# Maximum zone-centre phonon frequency without LO shift and mean nearest-neighbour distance for crystals that contain tantalum: calculated values

Here we have 16 crystals that contain tantalum. Their maximum zone-centre phonon frequency without LO shift and mean nearest-neighbour distance were computed with SevenNet-l3i5+D3(BJ), using SevenNet 0.13.0.

\begin{tabular}{lrr}
\hline
crystal & max. phonon at Γ, no LO shift (cm⁻¹) & mean nearest-neighbour distance (Å) \\
\hline
ScTa2AlO8 (P2) & 821.0 & 1.93 \\
Li2TaNbO6 (C2) & 742.6 & 2.00 \\
RbLiTaNbO6 (R3m) & 903.1 & 2.01 \\
Li2TaOF5 (P3\_1) & 902.7 & 1.93 \\
NaTa3Zn2O10 (P4/mmm) & 904.3 & 2.05 \\
LaTaPb2O6 (R-3) & 739.1 & 2.16 \\
TaNbBi2O8 (P2/c) & 870.3 & 1.95 \\
Li2TaNbO6 (R-3) & 875.9 & 1.99 \\
LaMg2TaO6 (C2/m) & 789.3 & 2.01 \\
Na2TaNbO6 (P4mm) & 875.3 & 2.07 \\
Li2TaNbO6 (P4mm) & 932.5 & 1.95 \\
NaSr2Ta3O10 (P4/mmm) & 906.2 & 2.09 \\
LuYTa2O8 (C2) & 803.7 & 1.97 \\
ScTaO4 (P-4m2) & 687.0 & 2.02 \\
NaLiTa2O6 (P4/mmm) & 904.6 & 2.14 \\
Ca2TaGaO6 (I4/m) & 836.3 & 2.07 \\
\hline
\end{tabular}

Knowing the maximum zone-centre phonon frequency without LO shift of a crystal here tells you little about its mean nearest-neighbour distance.